With RPBE in GPAW, we calculate the band gap, electron affinity and ionisation energy of 7 sheets that contain sulfur and list them below. Before these calculations, we relax the crystal structures with PBE+D3(BJ).

\begin{tabular}{lrrrr}
\hline
crystal & form & band gap (eV) & electron affinity (eV) & ionisation energy (eV) \\
\hline
InS & turned 180°, S over a hollow & 1.43 & 4.6 & 6.016 \\
WTeS & single layer & 1.42 & 3.1 & 4.562 \\
MoS2 & 2 layers & 1.25 & 4.1 & 5.390 \\
ZrS2 & single layer & 1.02 & 5.3 & 6.282 \\
Zr2Hf3S10 & 2 layers & 1.01 & 5.3 & 6.279 \\
WSeS & 4 layers & 0.87 & 4.2 & 5.096 \\
HfSeS & single layer & 0.79 & 4.9 & 5.661 \\
\hline
\end{tabular}

Crystals with a higher ionisation energy mostly have a larger electron affinity as well. Compare InS and HfSeS. The ionisation energy of InS is higher, 6.016 eV against 5.661 eV, but its electron affinity is smaller: 4.6 eV against 4.9 eV. Of all entries, ZrS2 shows the highest ionisation energy (6.282 eV), while WTeS shows the lowest ionisation energy (4.562 eV).